Calculated values of elastic constant C11 and Debye temperature for 17 crystals of space group P3m1 that contain carbon are given below. All runs used PET-OMat-S in UPET.

| crystal | C11 (GPa) | elastic Debye temperature (K) |
|---|---|---|
| NbSnPbC | 101 | 213.23 |
| VGaGeC | 116 | 284.52 |
| ZrTaC | 328 | 356.48 |
| TiAl2W3C2 | 299 | 432.87 |
| ZrNb3Mo2C3 | 364 | 442.41 |
| NbWC | 435 | 445.13 |
| WMoSiC | 390 | 518.25 |
| CrW3CN3 | 604 | 546.61 |
| HfTi3Al2C2 | 276 | 571.08 |
| Ta2NbCN2 | 553 | 584.97 |
| TaV2SiC2 | 368 | 597.46 |
| NbVCN | 496 | 664.68 |
| Zr2VCN2 | 429 | 687.26 |
| NbMo2CN2 | 570 | 711.94 |
| NbSi3C4 | 388 | 742.10 |
| TaSi7C8 | 430 | 758.64 |
| V4WCN4 | 628 | 811.79 |

The table showed a tendency for the elastic constant C11 to be higher in crystals whose Debye temperature was higher. Against this tendency, the elastic constant C11 of NbSi3C4 (388 GPa) was lower than that of CrW3CN3 (604 GPa), even though NbSi3C4 had the higher Debye temperature (742.10 K against 546.61 K). For TaV2SiC2 and NbWC the tendency did not hold either. The Debye temperature was 597.46 K for TaV2SiC2 and 445.13 K for NbWC, so the Debye temperature of TaV2SiC2 was higher. The elastic constant C11 was 368 GPa for TaV2SiC2 and 435 GPa for NbWC, so the elastic constant C11 of TaV2SiC2 was lower.